Table of defect formation energy, maximum shift of a host atom, outward shift of the neighbours and gap between filled and empty levels for point defects in crystals that contain zinc

The following table holds calculated defect formation energy, maximum shift of a host atom, outward shift of the neighbours and gap between filled and empty levels for 10 point defects in crystals that contain zinc. We run all calculations with r2SCAN in the unnamed plane-wave code.

```
crystal      crystal structure                                                     defect  defect formation energy (eV)  max. shift of a host atom (Å)  mean outward shift of neighbours (Å)  gap between filled and empty levels (eV)
NaZnAs                  P4/nmm                        As-on-Na antisite, cell of 24 atoms                         2.613                            0.1                                 -0.01                                      0.00
MgZnO2                      Cm                  O vacancy (site 5 of 8), cell of 31 atoms                         5.242                            0.2                                 -0.07                                      1.96
ScZn3GaO6                  R3m                  O vacancy (site 3 of 6), cell of 32 atoms                         4.603                            0.3                                 -0.13                                      1.21
ZnGaAgSe3                   Cm                        Ga-on-Ag antisite, cell of 36 atoms                         0.930                            0.3                                  0.00                                      0.92
ZnGeSb2                  I-42d                               Sb vacancy, cell of 31 atoms                         1.849                            0.5                                  0.01                                      0.00
MgZn4Se4S                  R3m                 Se vacancy (site 3 of 4), cell of 29 atoms                         3.963                            0.6                                 -0.30                                      2.07
MgZnCd2TeS3                 Pm  S vacancy (next to 1 Cd, 2 Mg and 1 Zn), cell of 31 atoms                         3.824                            0.7                                 -0.26                                      1.99
MgZn5Te3S3                  Pm                 Te vacancy (site 2 of 3), cell of 23 atoms                         3.107                            0.8                                 -0.08                                      1.58
MgZn4Te5                   R3m                 Te vacancy (site 4 of 5), cell of 29 atoms                         3.306                            1.2                                 -0.03                                      1.85
Zn3Hg2Se5                  R3m          Se-on-Hg antisite (site 2 of 2), cell of 30 atoms                         1.524                            1.3                                  0.00                                      0.88
```

- Crystals with a larger gap between filled and empty levels mostly have a smaller outward shift of the neighbours.
- Compare the O vacancy in MgZnO2 with the O vacancy in ScZn3GaO6: the O vacancy in MgZnO2 has the larger gap between filled and empty levels, 1.96 eV against 1.21 eV, while its outward shift of the neighbours of -0.07 Å is larger than the -0.13 Å of the O vacancy in ScZn3GaO6.
- A nearly equal gap between filled and empty levels (1.96 eV for the O vacancy in MgZnO2, 1.99 eV for the S vacancy in MgZnCd2TeS3) does not bring a similar outward shift of the neighbours here, since the values are -0.07 Å and -0.26 Å.
- The outward shift of the neighbours ranges from -0.30 Å for the Se vacancy in MgZn4Se4S to 0.01 Å for the Sb vacancy in ZnGeSb2.
- On average, the outward shift of the neighbours comes to -0.21 Å for the 3 crystals that contain sulfur and to -0.03 Å for the rest.

All defects here carry no charge. We take their energies for atoms exchanged with the pure elements.